This table holds calculated defect formation energy and gap between filled and empty levels for 6 point defects in crystals that contain zinc. The method was r2SCAN, run in VASP 6.6.1.

| crystal | crystal structure | defect | defect formation energy (eV) | gap between filled and empty levels (eV) |
|---|---|---|---|---|
| MgZn2O3 | Pmm2 | Zn vacancy (site 1 of 3), cell of 23 atoms | 6.2 | 0.0 |
| RbZn4As3 | P4/mmm | As vacancy (8-fold site), cell of 31 atoms | 2.0 | 0.0 |
| Mg2ZnCdO4 | P4/mmm | Cd-on-Zn antisite, cell of 32 atoms | 0.7 | 1.0 |
| Mg2ZnO3 | P-3m1 | Mg-on-Zn antisite, cell of 48 atoms | -3.0 | 3.9 |
| Zn2Cd5Se6S | R3m | Cd vacancy (site 5 of 5), cell of 41 atoms | 3.7 | 0.0 |
| Zn3CdO4 | P3m1 | Zn-on-Cd antisite (site 2 of 2), cell of 48 atoms | -1.3 | 0.6 |

Split the table in two. The 3 crystals that contain magnesium have a mean gap between filled and empty levels of 1.6 eV. The others have a mean of 0.2 eV. Here defect formation energy and gap between filled and empty levels mostly move in opposite directions. A higher defect formation energy usually comes with a smaller gap between filled and empty levels. The Cd-on-Zn antisite in Mg2ZnCdO4 and the Zn-on-Cd antisite in Zn3CdO4 break the pattern. With 0.7 eV against -1.3 eV, the Cd-on-Zn antisite in Mg2ZnCdO4 has the higher defect formation energy. Its gap between filled and empty levels of 1.0 eV is larger than the 0.6 eV of the Zn-on-Cd antisite in Zn3CdO4. The defects are neutral. Their energies are for atoms exchanged with the pure elements.